In this table you will find 10 hafnium vacancies in crystals that contain oxygen. I computed their outward shift of the neighbours and maximum shift of a host atom with r2SCAN, running VASP 6.6.1.

```
crystal    crystal structure                                      defect  mean outward shift of neighbours (Å)  max. shift of a host atom (Å)
HfGeO4                I4_1/a                Hf vacancy, cell of 23 atoms                                  0.32                            0.8
HfTiO4                  P2_1                Hf vacancy, cell of 23 atoms                                  0.30                            1.0
Hf2SiGeO8                I-4  Hf vacancy (site 1 of 2), cell of 23 atoms                                  0.20                            0.5
HfO2                I4_1/amd                Hf vacancy, cell of 29 atoms                                  0.19                            0.3
HfNbO4               P-42_1m                Hf vacancy, cell of 23 atoms                                  0.18                            0.3
Hf2GeSnO8               Pmmm  Hf vacancy (site 2 of 3), cell of 23 atoms                                  0.13                            0.2
Ba2HfTiO6              Fm-3m                Hf vacancy, cell of 39 atoms                                  0.12                            0.1
HfTiCO                   R3m                Hf vacancy, cell of 27 atoms                                  0.11                            0.2
Hf2N2O                I4/mmm                Hf vacancy, cell of 24 atoms                                  0.09                            0.1
ZrHf3O8                 Amm2  Hf vacancy (site 1 of 2), cell of 23 atoms                                  0.03                            0.3
```

Broadly, I see outward shift of the neighbours and maximum shift of a host atom rising and falling together here, in the sense that a larger outward shift of the neighbours tends to come with a larger maximum shift of a host atom. Compare the Hf vacancy in Ba2HfTiO6 and the Hf vacancy in ZrHf3O8. The outward shift of the neighbours is 0.12 Å for the Hf vacancy in Ba2HfTiO6 and 0.03 Å for the Hf vacancy in ZrHf3O8, the maximum shift of a host atom 0.1 Å and 0.3 Å. Here the crystal with the larger outward shift of the neighbours has the smaller maximum shift of a host atom, contrary to the trend.